**Calculated formation energy and longitudinal speed of sound for crystals of space group R3 that contain sulfur**

The table below gives the formation energy and longitudinal speed of sound of 11 crystals of space group R3 that contain sulfur, calculated with PBEsol in VASP.

| crystal | formation energy (eV/atom) | longitudinal speed of sound (km/s) |
|---|---|---|
| Sc2GaInS6 | -1.2052 | 5.678 |
| Sc2AlGaS6 | -1.3352 | 6.112 |
| AlGa2InS6 | -0.6856 | 5.644 |
| AlGa3S6 | -0.7002 | 6.029 |
| AlGaIn2S6 | -0.6830 | 5.344 |
| Ag3SBr | -0.1721 | 3.333 |
| Au6AsPS6 | -0.0549 | 2.403 |
| Ag3SCl | -0.1841 | 3.510 |
| ScAl2InS6 | -1.1454 | 6.393 |
| Al2GaInS6 | -0.8199 | 6.209 |
| ScAlGa2S6 | -1.0074 | 6.035 |

At -0.0549 eV/atom, the formation energy of Au6AsPS6 exceeds that of every other entry, and at -1.3352 eV/atom, the formation energy of Sc2AlGaS6 is below all the rest. Crystals with a higher formation energy tend, on the whole, to have a lower longitudinal speed of sound. One departure from the trend involves Al2GaInS6 and Sc2GaInS6. The formation energy is -0.8199 eV/atom for Al2GaInS6 and -1.2052 eV/atom for Sc2GaInS6, whereas the longitudinal speed of sound is 6.209 km/s and 5.678 km/s respectively, so the longitudinal speed of sound of Al2GaInS6 is higher despite its higher formation energy. Averaged over the 4 crystals that contain scandium, the formation energy is -1.1733 eV/atom. For the remaining crystals the average is -0.4714 eV/atom.